For 16 point defects in crystals that contain thorium, the defect formation energy, maximum shift of a host atom and outward shift of the neighbours were calculated with PET-MAD-S 1.6 in UPET and are given in the table.

| crystal | crystal structure | defect | defect formation energy (eV) | max. shift of a host atom (Å) | mean outward shift of neighbours (Å) |
|---|---|---|---|---|---|
| ThCu2 | P6/mmm | Th vacancy, cell of 35 atoms | 3.2 | 0.102 | −0.033 |
| ThTiB4 | Cmmm | Th vacancy, cell of 23 atoms | 5.4 | 0.084 | −0.015 |
| ThAl8Pd4 | I4/mmm | Th-on-Pd antisite, cell of 26 atoms | 4.2 | 1.018 | 0.235 |
| ThPt2Si2 | Immm | Si-on-Pt antisite, −1.2% biaxial strain in the (100) plane, cell of 25 atoms | 2.1 | 0.082 | 0.057 |
| ThLuAl6 | P-6m2 | Al vacancy (12-fold site), cell of 23 atoms | 1.4 | 0.076 | −0.007 |
| ThSi | P6_3/mmc | Th vacancy, cell of 31 atoms | 4.9 | 0.032 | −0.005 |
| ThB6 | Pm-3m | B vacancy, cell of 27 atoms | 2.0 | 0.252 | −0.039 |
| ThSb2 | Cmme | Th vacancy, +1.5% biaxial strain in the (110) plane, cell of 23 atoms | 2.3 | 0.046 | −0.017 |
| ThPt2 | cubic Laves | Th vacancy, cell of 23 atoms | −3.4 | 0.723 | −0.114 |
| ThAgPO | P4/nmm | Th vacancy, cell of 31 atoms | 7.5 | 0.239 | 0.237 |
| ThAlRh | P-62m | Rh vacancy (next to 6 Al and 3 Th), cell of 26 atoms | 3.3 | 0.062 | −0.003 |
| ThGaSi | I-4m2 | Th vacancy (next to 4 Ga and 8 Si), cell of 29 atoms | 3.3 | 0.105 | −0.056 |
| ThAu | Cmcm | Th vacancy, +1.5% biaxial strain in the (001) plane, cell of 23 atoms | 1.1 | 0.180 | 0.076 |
| ThSiS | I4/mmm | Si vacancy, cell of 29 atoms | 1.8 | 0.192 | 0.074 |
| Th2Ga | I4/mcm | Ga vacancy, cell of 23 atoms | 0.6 | 0.089 | −0.015 |
| ThOsSi3 | I4mm | Si vacancy (5-fold site), cell of 24 atoms | 1.6 | 0.239 | 0.171 |

Of all entries, the Th-on-Pd antisite in ThAl8Pd4 has the largest maximum shift of a host atom, at 1.018 Å, and the Th vacancy in ThSi the smallest, at 0.032 Å. Knowing the defect formation energy of a crystal in this table says little about its maximum shift of a host atom.

All defects here are neutral. Energies are given for atom exchange with the pure elements.